# Volume per atom and density of crystals of three elements

The following table holds calculated values. It gives the volume per atom and density for 11 crystals of three elements. The calculations used PBE in VASP. The mean atomic mass is fixed by the composition. It was not calculated.

\begin{tabular}{lrrr}
\hline
crystal & volume per atom (Å³) & density (g/cm³) & mean atomic mass (u) \\
\hline
AlHgSe2 (P-3m1) & 23.13 & 6.919 & 96.4 \\
BaTlN (I4mm) & 34.80 & 5.658 & 118.6 \\
Zn4BeO (P6/mmm) & 14.08 & 5.632 & 47.8 \\
KMgPd3 (P4/mmm) & 22.77 & 5.581 & 76.5 \\
Nd3BeCl (Pm-3m) & 31.98 & 4.955 & 95.4 \\
Sc2NF3 (P-6m2) & 10.84 & 4.108 & 26.8 \\
Be3CdSe4 (I4mm) & 23.22 & 4.070 & 56.9 \\
BaY3Si (R-3m) & 35.43 & 4.051 & 86.4 \\
Sc2AlP3 (P-6m2) & 17.40 & 3.337 & 35.0 \\
RbLi3Rh (Pm-3m) & 21.18 & 3.280 & 41.8 \\
Be4Ga2C (C2/m) & 14.31 & 3.108 & 26.8 \\
\hline
\end{tabular}

The table shows a tendency. The volume per atom mostly grows with the mean atomic mass. AlHgSe2 and BaY3Si form an exception. AlHgSe2 has the higher mean atomic mass of the two, with 96.4 u against 86.4 u. Its volume per atom, however, is smaller, with 23.13 Å³ against 35.43 Å³. Among these crystals, the volume per atom is largest for BaY3Si (35.43 Å³). It is smallest for Sc2NF3 (10.84 Å³).